Below are density and volume per atom of 16 crystals that contain copper, calculated with PET-OMat-S+D3(BJ) using UPET 0.3.1. Mean atomic masses come straight from the formulas, not from the calculations.

```json
[
  {"crystal": "CsCu2Cl3 (Cmcm)", "density (g/cm³)": 4.02, "mean atomic mass (u)": 61, "volume per atom (Å³)": 25.251},
  {"crystal": "Cu4I3Cl (Cm)", "density (g/cm³)": 5.68, "mean atomic mass (u)": 84, "volume per atom (Å³)": 24.493},
  {"crystal": "Al2Cu2Bi2S3Cl8 (P6_3/m)", "density (g/cm³)": 3.83, "mean atomic mass (u)": 58, "volume per atom (Å³)": 24.967},
  {"crystal": "K3Cr2CuO8 (P-3m1)", "density (g/cm³)": 3.35, "mean atomic mass (u)": 29, "volume per atom (Å³)": 14.632},
  {"crystal": "InCuO2 (R-3m)", "density (g/cm³)": 6.28, "mean atomic mass (u)": 53, "volume per atom (Å³)": 13.909},
  {"crystal": "LuCuBiI (P3m1)", "density (g/cm³)": 8.15, "mean atomic mass (u)": 144, "volume per atom (Å³)": 29.247},
  {"crystal": "In2Cu2TeSeS2 (P1)", "density (g/cm³)": 5.48, "mean atomic mass (u)": 78, "volume per atom (Å³)": 23.752},
  {"crystal": "CuBr (P4/nmm)", "density (g/cm³)": 5.81, "mean atomic mass (u)": 72, "volume per atom (Å³)": 20.503},
  {"crystal": "CuAgI2 (P2_1/m)", "density (g/cm³)": 6.49, "mean atomic mass (u)": 106, "volume per atom (Å³)": 27.202},
  {"crystal": "Ga2Cu2Se3S (C2)", "density (g/cm³)": 5.34, "mean atomic mass (u)": 67, "volume per atom (Å³)": 20.815},
  {"crystal": "InCuTeS (P1)", "density (g/cm³)": 5.62, "mean atomic mass (u)": 85, "volume per atom (Å³)": 24.973},
  {"crystal": "CuSi2P3 (Imm2)", "density (g/cm³)": 3.36, "mean atomic mass (u)": 35, "volume per atom (Å³)": 17.490},
  {"crystal": "MgCdCu4Si2Se8 (Pm)", "density (g/cm³)": 5.13, "mean atomic mass (u)": 67, "volume per atom (Å³)": 21.813},
  {"crystal": "GaCuW2O8 (P2)", "density (g/cm³)": 7.89, "mean atomic mass (u)": 52, "volume per atom (Å³)": 11.026},
  {"crystal": "GaInCu2O4 (Pnnm)", "density (g/cm³)": 6.25, "mean atomic mass (u)": 47, "volume per atom (Å³)": 12.469},
  {"crystal": "AlGaCu2O4 (P-3m1)", "density (g/cm³)": 5.68, "mean atomic mass (u)": 36, "volume per atom (Å³)": 10.519}
]
```

- On the whole, mean atomic mass follows volume per atom: where the volume per atom is larger, the mean atomic mass tends to be higher.
- The trend does not hold for CsCu2Cl3 and In2Cu2TeSeS2. Although the volume per atom of CsCu2Cl3 is larger (25.251 Å³ versus 23.752 Å³), its mean atomic mass is lower (61 u versus 78 u).
- Volume per atom ranges from 10.519 Å³ for AlGaCu2O4 up to 29.247 Å³ for LuCuBiI.